In the table that follows, 7 films that contain hafnium are listed together with their ionisation energy and mean nearest-neighbour distance, as calculated with PBE in VASP 6.6.1.

| crystal | crystal structure | film | ionisation energy (eV) | mean nearest-neighbour distance (Å) |
|---|---|---|---|---|
| ZrHfNi2Sn2(11-20) | R3m | 4.3 Å | 4.1 | 2.495 |
| HfZnSb2(11-20) | R3m | 4.5 Å | 5.0 | 2.714 |
| Zr3Hf2O10(100) | – | 9 Å, Hf at the surface | 5.2 | 2.058 |
| SrHfO3(100) | I4/mcm | 5.8 Å | 5.3 | 2.095 |
| MgHf2O5(001) | Cmcm | 10.5 Å | 5.4 | 1.967 |
| HfTiO4(001) | P2_1/c | 10.4 Å | 6.6 | 1.906 |
| HfO2(001) | – | 8 Å, O at the surface | 7.3 | 1.990 |

The mean nearest-neighbour distance and the ionisation energy are broadly related in the opposite sense, a larger mean nearest-neighbour distance usually going with a lower ionisation energy. Comparison of HfZnSb2(11-20) with ZrHfNi2Sn2(11-20) shows a departure from this pattern. The mean nearest-neighbour distance of HfZnSb2(11-20) is larger (2.714 Å compared with 2.495 Å), whereas its ionisation energy is higher (5.0 eV compared with 4.1 eV). For MgHf2O5(001) and HfO2(001) the mean nearest-neighbour distance is practically the same, 1.967 Å against 1.990 Å. The ionisation energy, however, is 5.4 eV in the one case and 7.3 eV in the other.